Calculation of band gaps for crystals of two elements

The band gaps of 10 crystals of two elements have been calculated with PBE+U, using ABINIT. The results are collected in the following table. All calculations were performed on structures previously relaxed with PBEsol. The mean atomic mass in the table is not a result of the calculations but follows from the formula.

| crystal | mean atomic mass (u) | band gap (eV) |
|---|---|---|
| NiO (rock salt) | 37.3 | 2.6 |
| WO3 (P6/mmm) | 58.0 | 1.3 |
| WS3 (P6/mmm) | 70.0 | 0.0 |
| WSe3 (P6/mmm) | 105.2 | 0.0 |
| GdIn (CsCl type) | 136.0 | 0.0 |
| ZnO (rock salt) | 40.7 | 0.9 |
| Fe2O3 (R-3c) | 31.9 | 0.5 |
| GdN (rock salt) | 85.6 | 0.0 |
| MgO (rock salt) | 20.2 | 4.8 |
| CdO (rock salt) | 64.2 | 0.0 |

The 6 crystals that contain oxygen have a mean band gap of 1.7 eV. For the others, the mean is 0.0 eV. A tendency is seen for the mean atomic mass to fall as the band gap rises: a larger band gap mostly goes with a lower mean atomic mass. This tendency is not followed by WO3 and Fe2O3. Although WO3 has the larger band gap (1.3 eV, compared with 0.5 eV for Fe2O3), its mean atomic mass of 58.0 u is higher than the 31.9 u of Fe2O3.